Crystals of space group P2_13 compared by band gaps

Here we compare band gaps for 7 crystals of space group P2_13. The values come from calculations with PBE, run in Quantum ESPRESSO 7.5. All structures come from an earlier relaxation with PBEsol. One column is different. The mean atomic mass comes from the formula, not from the calculations.

<table>
<tr><th>crystal</th><th>band gap (eV)</th><th>mean atomic mass (u)</th></tr>
<tr><td>CoSi</td><td>0.0</td><td>43.5</td></tr>
<tr><td>PdGe</td><td>0.0</td><td>89.5</td></tr>
<tr><td>PdTeSe</td><td>0.0</td><td>104.3</td></tr>
<tr><td>RuSi</td><td>0.2</td><td>64.6</td></tr>
<tr><td>ZrSO</td><td>2.5</td><td>46.4</td></tr>
<tr><td>NaIO3</td><td>3.9</td><td>39.6</td></tr>
<tr><td>SiO2</td><td>5.7</td><td>20.0</td></tr>
</table>

Look at band gap and mean atomic mass side by side. A larger band gap usually comes with a lower mean atomic mass. Take RuSi and CoSi. RuSi has the larger band gap, 0.2 eV against 0.0 eV. But its mean atomic mass is higher, 64.6 u against 43.5 u. The 3 crystals that contain oxygen have a mean band gap of 4.0 eV. The others average 0.1 eV.